### Calculated product of resistivity and mean free path, elastic constant C11, Drude plasma energy and Debye temperature for crystals that contain calcium

6 crystals that contain calcium were calculated with r2SCAN in the unnamed plane-wave code. The table gives their product of resistivity and mean free path, elastic constant C11, Drude plasma energy and Debye temperature.

| crystal | resistivity × mean free path (×10⁻¹⁶ Ω m²) | C11 (GPa) | Drude plasma energy (eV) | elastic Debye temperature (K) |
|---|---|---|---|---|
| CaCu5 (P6/mmm) | 9.50 | 147.31 | 6.59 | 351.5 |
| CaLi (CsCl type) | 11.06 | 24.16 | 5.70 | 276.3 |
| CaCd (CsCl type) | 10.57 | 49.67 | 6.49 | 235.0 |
| CaCuO2 (P4/mmm) | 18.50 | 332.19 | 4.36 | 572.6 |
| CaPd (CsCl type) | 17.11 | 82.02 | 4.81 | 235.7 |
| CaPd5 (P6/mmm) | 9.38 | 187.95 | 5.04 | 313.7 |

As a rule, the entries with higher elastic constants C11 also show higher Debye temperatures. The trend breaks for CaCd and CaLi. Although the elastic constant C11 of CaCd is higher, at 49.67 GPa against 24.16 GPa, its Debye temperature of 235.0 K is lower than the 276.3 K of CaLi. CaCuO2 has the highest Debye temperature in the table, 572.6 K, and CaCd the lowest, 235.0 K.